I calculated the maximum gap near the Fermi level and maximum atomic spin moment of 10 sodium-doped crystals that contain oxygen with HSE06. The program used was VASP 6.6.1. The results are collected in the table. The atomic positions and cells were relaxed with r2SCAN beforehand.

```
crystal,crystal structure,defect,max. gap near the Fermi level (eV),max. spin moment of an atom (μB)
SiO2,P4_2/mnm,"Na-doped, cell of 48 atoms",6.24,0.33
MgAl2O4,Cmcm,"Na-doped, cell of 42 atoms",5.65,0.32
MgGeO3,R-3,"Na-doped, cell of 40 atoms",5.43,0.15
SrHfO3,I4/mcm,"Na-doped, cell of 30 atoms",5.29,0.11
CaMoO4,I4_1/a,"Na-doped, cell of 48 atoms",4.53,0.10
HfSiO4,I4_1/amd,"Na-doped, cell of 36 atoms",4.43,0.44
ZrO2,P4_2/nmc,"Na-doped, cell of 24 atoms",4.05,0.34
Si2N2O,Cmc2_1,"Na-doped, cell of 30 atoms",3.79,0.57
HfO2,P2_1/c,"Na-doped, cell of 24 atoms",3.56,0.71
BiFeO3,R3c,"Na-doped, cell of 40 atoms",1.86,4.12
```

The table spans values of the maximum atomic spin moment from 0.10 μB to 4.12 μB. The top value is found for Na-doped BiFeO3. The bottom value is found for Na-doped CaMoO4. When the maximum atomic spin moment is larger, the maximum gap near the Fermi level is usually smaller. The trend does not hold for Na-doped SiO2 and Na-doped CaMoO4. Na-doped SiO2 has a maximum atomic spin moment of 0.33 μB, while Na-doped CaMoO4 has 0.10 μB. However, Na-doped SiO2 has a maximum gap near the Fermi level of 6.24 eV, which is larger than the 4.53 eV of Na-doped CaMoO4.